## Volume per atom and density across a set of crystals that contain titanium

For 11 crystals that contain titanium, we collect here the volume per atom and density as calculated with PBEsol using the unnamed code. Unlike the other columns, the mean atomic mass comes from the formula alone rather than from the calculations.

```
crystal,volume per atom (Å³),density (g/cm³),mean atomic mass (u)
TiMo3C3N (P3m1),10.16,7.88,48
Zr4TiO10 (Immm),10.49,6.05,38
Ti6AlSiC4 (P-6m2),12.08,4.47,33
La2Ti2O7 (Fd-3m),12.66,5.79,44
BaTiO3 (Amm2),12.69,6.10,47
HfTi2NbPb4O12 (Amm2),13.12,8.79,69
Ba2HfTiO6 (P4/mmm),13.48,7.36,60
TiSi3Sn2O12 (P2),15.10,3.43,31
Ti6GaSn (P-6m2),16.59,5.95,59
Sr2Ti2Bi2OF2 (I4/mmm),19.82,6.92,83
BaTiS3 (cubic perovskite),21.53,4.34,56
```

The density spans from 3.43 g/cm³ for TiSi3Sn2O12 up to 8.79 g/cm³ for HfTi2NbPb4O12. Looking down the table, the crystals with a higher mean atomic mass mostly show a higher density as well. Still, there are departures from the trend, such as BaTiS3 and Zr4TiO10. Here BaTiS3 has the higher mean atomic mass, at 56 u against 38 u, while its density is lower, at 4.34 g/cm³ against 6.05 g/cm³. Comparing BaTiS3 with Zr4TiO10, the first has the heavier atoms and yet the lower density. This is entirely down to the larger volume per atom, 21.53 Å³ against 10.49 Å³, since density is mean atomic mass over volume per atom. We see a further exception when comparing Ti6GaSn with TiMo3C3N. The mean atomic mass is higher for Ti6GaSn than for TiMo3C3N (59 u and 48 u), whereas the density of Ti6GaSn, 5.95 g/cm³, is lower than the 7.88 g/cm³ of TiMo3C3N. Ti6GaSn is the less dense of the two even though its atoms are heavier. The reason is that they take up more room, with a volume per atom of 16.59 Å³ against 10.16 Å³ for TiMo3C3N. Since density is mean atomic mass divided by volume per atom, the extra room more than offsets the heavier atoms. It is worth keeping in mind that such calculations say nothing about whether every one of these crystals can be made. Some are known only on paper.